### Summary of densities of states near the Fermi level for crystals of three elements

The densities of states near the Fermi level of 11 crystals of three elements were calculated with SIESTA at the WC level and are collected in the table. All structures were relaxed with PBEsol before these calculations. Unlike the other columns, the mean atomic mass comes straight from the formula rather than from the calculations.

```
crystal           DOS within 0.2 eV of the Fermi level (states/eV per atom)  mean atomic mass (u)
TiWO4 (I-4m2)                                                         0.300                    49
TiPtSi2 (Pmn2_1)                                                      0.351                    75
Sr2MoO4 (I4/mmm)                                                      0.355                    48
Sr2MnS4 (I4/mmm)                                                      0.444                    51
W4GeC3 (P-43m)                                                        0.461                   106
CrCdSe2 (R3m)                                                         0.507                    81
MnInGe (P4/nmm)                                                       0.509                    81
SrRuO3 (I4/mcm)                                                       0.533                    47
HfNbO4 (P-4m2)                                                        0.642                    56
TiRuO4 (Cmmm)                                                         0.664                    35
NiPt2Ru (P4/mmm)                                                      1.552                   137
```

The highest density of states near the Fermi level belongs to NiPt2Ru (1.552 states/eV per atom), the lowest density of states near the Fermi level to TiWO4 (0.300 states/eV per atom). We see no obvious link between mean atomic mass and density of states near the Fermi level in this set. The mean density of states near the Fermi level is 0.916 states/eV per atom for the 3 crystals that contain ruthenium and 0.446 states/eV per atom for the others.